# Band gaps of crystals that contain gallium

Here are 16 crystals that contain gallium with their band gaps. The values were calculated with HSE03, using VASP 6.6.1. The structures were not relaxed with the same method. That step had been done with PBEsol beforehand. The mean atomic mass column did not need any calculation, since it comes straight from the chemical formula.

```
crystal             mean atomic mass (u)  band gap (eV)
GaInBi2 (R3m)                        151          0.000
YGaInSb3 (C2/m)                      106          0.000
AlGaIn2Sb4 (Cm)                      102          0.530
GaIn4Sb2As3 (Cm)                     100          0.228
GaIn2As3 (P-3m1)                      87          0.000
GaInSe2 (Pmn2_1)                      86          1.141
BaGa2As2 (P2_1/c)                     85          1.629
GaInAs2 (I-42d)                       84          0.689
Al3GaTe4 (I-42m)                      83          0.000
Ga3SbAs2 (P3m1)                       80          0.198
Cs2GaAuCl6 (Fm-3m)                    75          0.251
GaAlAs2 (P3m1)                        62          1.408
Cs4GaPCl12 (R-3m)                     59          1.736
YScGaN3 (Imm2)                        41          1.813
GaBP2 (P3m1)                          36          0.610
ScAl2GaN4 (P3m1)                      28          3.987
```

On the whole, the band gap goes down as the mean atomic mass goes up: where the mean atomic mass is higher, the band gap is mostly smaller. The tendency does not hold for AlGaIn2Sb4 and Al3GaTe4. Although AlGaIn2Sb4 has a higher mean atomic mass (102 u against 83 u), its band gap (0.530 eV) is larger than that of Al3GaTe4 (0.000 eV). Averaged over the 7 crystals that contain indium, the band gap is 0.370 eV. For the remaining crystals the mean is 1.292 eV.